The following table gives the work function and density of states near the Fermi level of 8 films with (100) faces. The values are results of PBEsol calculations carried out in SIESTA. The crystal structures had been relaxed beforehand with PBE.

```
crystal        crystal structure    film  work function (eV)  DOS within 0.2 eV of the Fermi level (states/eV per atom)
Ba2PdO3(100)                Immm   9.7 Å                 2.1                                                      0.273
PdSe2(100)                  Pbca  12.6 Å                 5.1                                                      0.484
HfAl3(100)                I4/mmm  10.0 Å                 4.0                                                      0.412
La2Sb(100)                I4/mmm   9.3 Å                 2.1                                                      1.324
Ti2N(100)                 rutile   9.9 Å                 2.5                                                      1.078
Sr2CuO3(100)                Immm   5.3 Å                 2.3                                                      0.287
LuNi2B2C(100)             I4/mmm   8.7 Å                 4.0                                                      0.571
PdPtSiGe(100)             Pmn2_1   3.6 Å                 4.8                                                      0.607
```

No clear relation between the density of states near the Fermi level and the work function appears in this table.